Computed gap between filled and empty levels, maximum shift of a host atom and outward shift of the neighbours in point defects in crystals that contain oxygen

The gap between filled and empty levels, maximum shift of a host atom and outward shift of the neighbours shown below were computed for 11 point defects in crystals that contain oxygen using PBEsol in VASP.

```
crystal     crystal structure                                                                              defect  gap between filled and empty levels (eV)  max. shift of a host atom (Å)  mean outward shift of neighbours (Å)
MgZnCd2O4                  Pm                                          Cd vacancy (site 1 of 2), cell of 31 atoms                                     0.000                          0.469                                  0.20
Li2NbSbO6                 R-3                                                        Li vacancy, cell of 39 atoms                                     0.000                          0.103                                  0.10
MgGaInO4                  R3m                                                 Mg-on-Ga antisite, cell of 28 atoms                                     0.000                          0.107                                  0.06
NaRhO2                   R-3m                                                        Na vacancy, cell of 27 atoms                                     0.000                          0.086                                  0.04
ZrO2                     Ccce                  O vacancy, +2% biaxial strain in the (110) plane, cell of 23 atoms                                     0.997                          0.114                                 −0.04
LiO                     P-62m                                           O vacancy (site 1 of 2), cell of 35 atoms                                     2.245                          0.370                                 −0.07
Ba3Si6N4O9                 P3                                           N vacancy (site 1 of 2), cell of 43 atoms                                     0.000                          0.098                                 −0.09
SnSiO4                   Cmmm  O vacancy (3-fold site), +0.8% biaxial strain in the (001) plane, cell of 23 atoms                                     2.192                          0.228                                 −0.10
GaInO3                    R32                                                 Ga-on-In antisite, cell of 40 atoms                                     1.534                          0.173                                 −0.12
MgZn2O3                Cmc2_1                                           O vacancy (site 3 of 3), cell of 23 atoms                                     1.775                          0.226                                 −0.18
HfSi3O8                    C2                                           O vacancy (site 2 of 4), cell of 23 atoms                                     4.805                          0.590                                 −0.35
```

If we separate the 3 crystals that contain silicon from the rest, their mean gap between filled and empty levels is 2.332 eV, against 0.819 eV for the others. A larger outward shift of the neighbours generally goes along with a smaller gap between filled and empty levels in this set. Among the departures from this tendency is the O vacancy in LiO. Its outward shift of the neighbours of −0.07 Å exceeds the −0.12 Å of the Ga-on-In antisite in GaInO3, whereas its gap between filled and empty levels (2.245 eV) is larger than the 1.534 eV found for the Ga-on-In antisite in GaInO3.